Work function and density of states near the Fermi level of films with (001) faces

The table below lists work function and density of states near the Fermi level for 13 films with (001) faces, all calculated with PBEsol in GPAW 26.7.0.

| crystal | crystal structure | film | work function (eV) | DOS within 0.2 eV of the Fermi level (states/eV per atom) |
|---|---|---|---|---|
| CdSnTe2(001) | – | 13 Å, Cd at the surface | 4.752 | 0.33 |
| AlCo(001) | P2_13 | 11.4 Å | 4.592 | 1.12 |
| MgNiTe4(001) | P2_1/c | 10.0 Å | 4.564 | 0.44 |
| Fe2Ni(001) | Cmcm | 3.4 Å | 4.533 | 1.13 |
| Ni2PdSb4(001) | C2/m | 5.3 Å | 4.394 | 0.37 |
| Ni3Sn4(001) | C2/m | 15.0 Å | 4.393 | 0.56 |
| Co2Pd(001) | – | 12 Å, Co at the surface | 4.360 | 1.13 |
| ZrGe(001) | rock salt | 21.6 Å | 4.339 | 0.21 |
| TaW6(001) | C2/m | 21.0 Å | 4.155 | 0.50 |
| Al5Co(001) | P2/m | 13.0 Å | 4.152 | 0.54 |
| ZrTiCu(001) | – | 11 Å, Ti at the surface | 3.851 | 1.02 |
| Hf3NiPd3Si2(001) | – | 11 Å, Ni at the surface | 3.771 | 0.69 |
| NbC(001) | – | 9 Å, Nb at the surface | 3.638 | 0.40 |

In this set, the density of states near the Fermi level does not follow the work function in any recognizable way. In this set the work function is largest for CdSnTe2(001) (4.752 eV) and smallest for NbC(001) (3.638 eV).